What follows is a table of 15 crystals that contain zinc together with their minimum direct gap and density, each value calculated with rSCAN in VASP.

| crystal | structure | minimum direct gap (eV) | density (g/cm³) |
|---|---|---|---|
| MgZnSeS | P3m1 | 2.490 | 3.68 |
| LiZnP | half-Heusler | 2.193 | 3.71 |
| ZnS | wurtzite | 2.779 | 4.14 |
| ZnF2 | rutile | 4.204 | 4.97 |
| ZnSe | P4_2/mnm | 1.984 | 5.02 |
| Zn3HgS4 | P-4m2 | 1.560 | 5.19 |
| MgZnMo2O8 | P2 | 2.744 | 5.24 |
| ZnSe | wurtzite | 1.893 | 5.27 |
| ZnCdSe2 | P3m1 | 1.183 | 5.41 |
| ZnO | P4_2/mnm | 1.211 | 5.46 |
| ZnTe | wurtzite | 1.794 | 5.61 |
| ZnO | wurtzite | 1.241 | 5.71 |
| MgZnTe2O8 | P2 | 2.220 | 5.95 |
| ZnTe | P6_422 | 0.938 | 6.18 |
| ZnPt3O6 | Cmmm | 0.499 | 11.02 |

As a broad tendency, the crystals with a larger minimum direct gap are the ones with a lower density, though not in every case. Not every pair fits the tendency. The minimum direct gap of MgZnTe2O8 (2.220 eV) is larger than that of Zn3HgS4 (1.560 eV), but the density of MgZnTe2O8, 5.95 g/cm³, is higher than the 5.19 g/cm³ found for Zn3HgS4.

The largest minimum direct gap in this set belongs to ZnF2 (4.204 eV), and the smallest minimum direct gap belongs to ZnPt3O6 (0.499 eV). The series ZnO (wurtzite) 1.241 eV, ZnS 2.779 eV, ZnSe (wurtzite) 1.893 eV, ZnTe (wurtzite) 1.794 eV differs in a single element that descends one group, but along it the minimum direct gap does not move consistently in either direction.

The calculations say nothing about whether each of these crystals can be made, and a number of them exist only on paper.